**Volume per atom and formation energy of crystals that contain rhenium**

For 11 crystals that contain rhenium we calculated the volume per atom and formation energy with PBE, using VASP, and the results are collected in the following table. Since PBE usually overestimates volumes a little, the densities obtained from it are usually slightly lower than measured.

| crystal | structure | volume per atom (Å³) | formation energy (eV/atom) |
|---|---|---|---|
| ReMoSbS2 | Pm | 19.1 | -0.346 |
| ScRe6Ge6 | P6/mmm | 16.2 | 0.122 |
| Re2MoO9 | Cmmm | 15.1 | -1.669 |
| Ba2InReO6 | Fm-3m | 14.4 | -2.104 |
| In4Ni10Re5Sb | R-3m | 14.1 | 0.327 |
| VRe3P4 | Pmm2 | 14.0 | -0.364 |
| ReW3O12 | Im-3m | 14.0 | -1.999 |
| Re3MoO12 | P4/mmm | 13.7 | -1.687 |
| CrReW2O12 | I4/mmm | 13.5 | -1.780 |
| TbFe10Re2 | Immm | 13.1 | -0.035 |
| ReMoN2O2 | Pc | 10.2 | -0.750 |

The volume per atom does not follow the formation energy in any obvious direction for this set. The volume per atom spans from 10.2 Å³ for ReMoN2O2 to 19.1 Å³ for ReMoSbS2.